## Calculated minimum direct gap, mean nearest-neighbour distance and energy above the bulk for sheets that contain sulfur

This table holds calculated minimum direct gap, mean nearest-neighbour distance and energy above the bulk for 9 sheets that contain sulfur. The method is r2SCAN+rVV10, and the program is VASP.

\begin{tabular}{lrrrr}
\hline
crystal & form & minimum direct gap (eV) & mean nearest-neighbour distance (Å) & energy above the bulk (J/m²) \\
\hline
CoPS3 & 2 layers & 0.463 & 2.15 & 0.1 \\
Sn2SeS3 & 2 layers & 1.393 & 2.59 & 0.3 \\
TiSn2Se2S4 & 2 layers & 0.765 & 2.53 & 0.3 \\
GeSn2Se3S3 & 2 layers & 0.695 & 2.54 & 0.3 \\
BiSbTe2S & single layer & 1.306 & 2.97 & 0.3 \\
SiSeS & 3 layers & 1.328 & 2.37 & 0.3 \\
ScGe2SbS5 & single layer & 0.933 & 2.63 & 0.4 \\
Mo2SeS3 & 3 layers & 1.636 & 2.42 & 0.4 \\
Sn2SeS & 2 layers & 1.535 & 2.63 & 0.5 \\
\hline
\end{tabular}

- The minimum direct gap ranges from 0.463 eV for CoPS3 up to 1.636 eV for Mo2SeS3.
- Crystals with a larger minimum direct gap mostly have a higher energy above the bulk too.
- Sn2SeS3 and ScGe2SbS5 go against this. Sn2SeS3 has the larger minimum direct gap, 1.393 eV to 0.933 eV, while its energy above the bulk of 0.3 J/m² is lower than the 0.4 J/m² of ScGe2SbS5.